Calculated Young's modulus and lattice parameter a for crystals of space group I4mm that contain nitrogen

This table holds the Young's modulus and lattice parameter a of 12 crystals of space group I4mm that contain nitrogen, calculated with SevenNet-l3i5 in SevenNet.

```
crystal     Young's modulus (GPa)  a (Å)
AlGaInN3                    191.8   2.96
Ti2NbCN2                    377.3   3.07
TiTaNbN3                    218.0   3.08
HfTi2CN2                    374.7   3.10
Nb2VCN2                     302.6   3.11
Nb2AlCN2                    298.0   3.13
TaNb2CN2                    285.0   3.14
ZrHfNbN3                    281.4   3.19
Zr2HfNb2N5                  270.3   3.20
Zr2NbCN2                    318.2   3.26
Zr2HfCN2                    340.6   3.27
YScInN3                     228.2   3.35
```

The Young's modulus and the lattice parameter a do not appear to be related in any clear way here. I get the largest lattice parameter a for YScInN3, at 3.35 Å, and the smallest lattice parameter a for AlGaInN3, at 2.96 Å. I split the table: the 4 crystals that contain zirconium average 3.23 Å in lattice parameter a, the remaining ones 3.12 Å.

Calculations of this kind leave open whether all these crystals can be made. Some of them exist only on paper.